# Formation energy and mean nearest-neighbour distance for crystals that contain zirconium

This table holds calculated formation energy and mean nearest-neighbour distance for 13 crystals that contain zirconium. The calculations used MACE-MPA-0+D3(BJ) as implemented in MACE 0.3.16.

| crystal | structure | formation energy (eV/atom) | mean nearest-neighbour distance (Å) |
|---|---|---|---|
| Sr2ZrHfO6 | P4/mcc | -3.5627 | 2.1889 |
| BaZrO3 | I4/mcm | -3.4677 | 2.2711 |
| Ba4ZrHfTi2O12 | Amm2 | -3.4233 | 2.1482 |
| NaLaZrHfO6 | I-4 | -3.4208 | 2.1677 |
| ZrHfSi2O8 | P2 | -3.1312 | 1.8067 |
| Na2CaZrO4 | P-1 | -2.8595 | 2.2088 |
| Zr2SiGeO8 | R3m | -2.7284 | 1.7369 |
| ZrPbBi2O6 | R3 | -1.9809 | 2.2139 |
| ZrHf2TiBr4N4 | Fmm2 | -1.7808 | 2.2762 |
| ZrTiSe4 | P2_1/m | -1.1615 | 2.6243 |
| ZrSnS4 | P3m1 | -1.0941 | 2.5696 |
| ZrAsBr | P3m1 | -1.0085 | 2.6915 |
| ZrSnSe2S2 | Pm | -0.9472 | 2.5923 |

A larger mean nearest-neighbour distance mostly goes with a higher formation energy in this table. BaZrO3 runs against this: its mean nearest-neighbour distance is larger than that of Zr2SiGeO8 (2.2711 Å against 1.7369 Å), yet its formation energy is lower (-3.4677 eV/atom against -2.7284 eV/atom).